# Density, minimum direct gap, formation energy and lattice parameter a of crystals with the cubic perovskite structure that contain fluorine

Calculated with SCAN in VASP: density, minimum direct gap, formation energy and lattice parameter a for 6 crystals with the cubic perovskite structure that contain fluorine.

| crystal | density (g/cm³) | minimum direct gap (eV) | formation energy (eV/atom) | a (Å) |
|---|---|---|---|---|
| CsCaF3 | 4.185 | 8.0 | -3.768 | 4.50 |
| CsMgF3 | 4.895 | 8.0 | -3.494 | 4.17 |
| CsZnF3 | 5.691 | 5.2 | -2.751 | 4.21 |
| CsPbF3 | 6.006 | 3.0 | -2.725 | 4.79 |
| CsCdF3 | 5.610 | 5.2 | -2.721 | 4.47 |
| CsHgF3 | 6.744 | 3.3 | -2.169 | 4.58 |

Lattice parameter a spans from 4.17 Å for CsMgF3 to 4.79 Å for CsPbF3. Lattice parameter a tends to be smaller where minimum direct gap is larger. CsCaF3 and CsZnF3 go against this: CsCaF3 has the larger minimum direct gap (8.0 eV against 5.2 eV) but the larger lattice parameter a (4.50 Å against 4.21 Å). Series with one element going down its group: CsZnF3 4.21 Å, CsCdF3 4.47 Å, CsHgF3 4.58 Å. Lattice parameter a rises at each step.